Crystals of three elements: Debye temperature, Poisson's ratio and elastic constant C12

The table lists the Debye temperature, Poisson's ratio and elastic constant C12 of 15 crystals of three elements, as calculated with SevenNet-0 in SevenNet.

```
crystal	structure	elastic Debye temperature (K)	Poisson's ratio	C12 (GPa)
CsCdBr3	cubic perovskite	154	0.32	16.83
LiMn2Se4	spinel	185	0.34	26.51
KMgF3	cubic perovskite	529	0.24	40.92
GaBP2	R3m	424	0.33	72.87
YAlO3	P3m1	403	0.26	95.64
MgCoO3	R-3	501	0.33	97.06
TiMoC	I-4m2	539	0.29	102.23
Al3InO6	R3	684	0.29	152.38
VMn2Sn	Heusler	375	0.35	153.13
Nb4Co7Ge6	Im-3m	369	0.36	154.99
NbAl4C4	P-3m1	687	0.29	156.21
InFeCo2	Heusler	311	0.40	177.49
Hf2TiC3	I4/mmm	556	0.26	213.43
NbWMo2	Heusler	246	0.42	228.14
TaCuW2	P4mm	184	0.44	236.27
```

Crystals with a higher Debye temperature tend to have a lower Poisson's ratio. An exception is Nb4Co7Ge6: its Debye temperature is higher than that of CsCdBr3 (369 K against 154 K), yet its Poisson's ratio is higher (0.36 against 0.32). A further exception is found for NbAl4C4 and KMgF3: the Debye temperature of NbAl4C4 is higher (687 K against 529 K), yet its Poisson's ratio is higher than that of KMgF3 (0.29 against 0.24). TaCuW2 has the highest Poisson's ratio of the table, 0.44, and KMgF3 the lowest, 0.24.